Each row gives one of 16 films that contain silicon, with the surface energy and work function calculated with r2SCAN in GPAW 26.7.0.

| crystal | crystal structure | film | surface energy (J/m²) | work function (eV) |
|---|---|---|---|---|
| LaOs2Si2(100) | I4/mmm | 6.3 Å | 2.295 | 4.122 |
| SiC(100) | Pmma | 6.0 Å | 1.908 | 4.389 |
| Hf2SiC(100) | Imm2 | 6.2 Å | 1.790 | 3.810 |
| CoPtSiGe(010) | Pmc2_1 | 12.1 Å | 1.891 | 4.636 |
| Pt2SiGe(100) | Pmma | 7.4 Å | 0.722 | 4.988 |
| Si3C(110) | Imm2 | 6.5 Å | 1.638 | 4.704 |
| WSi2(110) | I4/mmm | 9.1 Å | 2.380 | 4.314 |
| TaSi2(11-20) | P6_222 | 4.0 Å | 2.142 | 4.617 |
| NiSi2P3(100) | Imm2 | 3.5 Å | 0.820 | 5.356 |
| TiNbSi3Ge(100) | C2 | 4.2 Å | 1.538 | 4.440 |
| TiCoSi4(010) | Amm2 | 6.9 Å | 1.276 | 4.634 |
| VWSi4(010) | Cmmm | 11.7 Å | 2.411 | 4.421 |
| ZrSiS(100) | P4/nmm | 12.4 Å | 1.703 | 4.577 |
| Pd6Si2Ge(10-10) | P-62m | 22.7 Å | 1.474 | 4.670 |
| NbWSi2Ge2(100) | C2/m | 8.1 Å | 1.714 | 4.333 |
| NiPdSi2(010) | Pmn2_1 | 16.1 Å | 1.774 | 4.876 |

- As a rule, the work function is smaller where the surface energy is higher, with some exceptions.
- TaSi2(11-20) has a higher surface energy than NbWSi2Ge2(100) (2.142 J/m² against 1.714 J/m²). Its work function, at 4.617 eV, is nevertheless larger than the 4.333 eV of NbWSi2Ge2(100).
- Averaged over the 3 crystals that contain carbon, the work function is 4.301 eV, against 4.614 eV for the rest.